# Crystals of space group P4/mmm, elastic constant C44, elastic constant C13, elastic constant C12 and density

Calculated with PBEsol in the unnamed code, the elastic constant C44, elastic constant C13, elastic constant C12 and density of 8 crystals of space group P4/mmm are listed here.

```
crystal	C44 (GPa)	C13 (GPa)	C12 (GPa)	density (g/cm³)
Cu2AgIr	110.8	182.7	56	13.378
TaAlCu2	127.0	143.3	146	10.219
InNi2Cu	105.9	142.2	123	9.623
TiSF2	34.7	26.2	16	2.825
Mg2ZrTiO6	55.1	91.0	169	3.847
Ba2NbInO6	72.3	82.1	93	6.747
AlGaRu2	134.8	169.5	168	9.353
BaSrPCl	14.4	10.6	36	3.995
```

AlGaRu2 has the highest elastic constant C44 in the table, 134.8 GPa. The lowest belongs to BaSrPCl, with 14.4 GPa. Crystals with a higher elastic constant C13 mostly have a higher elastic constant C44 as well. Cu2AgIr and TaAlCu2 go against this tendency. The elastic constant C13 of Cu2AgIr is 182.7 GPa and that of TaAlCu2 is 143.3 GPa, but the elastic constant C44 of Cu2AgIr, 110.8 GPa, is lower than that of TaAlCu2, 127.0 GPa. Split by whether they contain copper, the crystals give mean elastic constants C44 of 114.6 GPa for the 3 that do and 62.3 GPa for the others.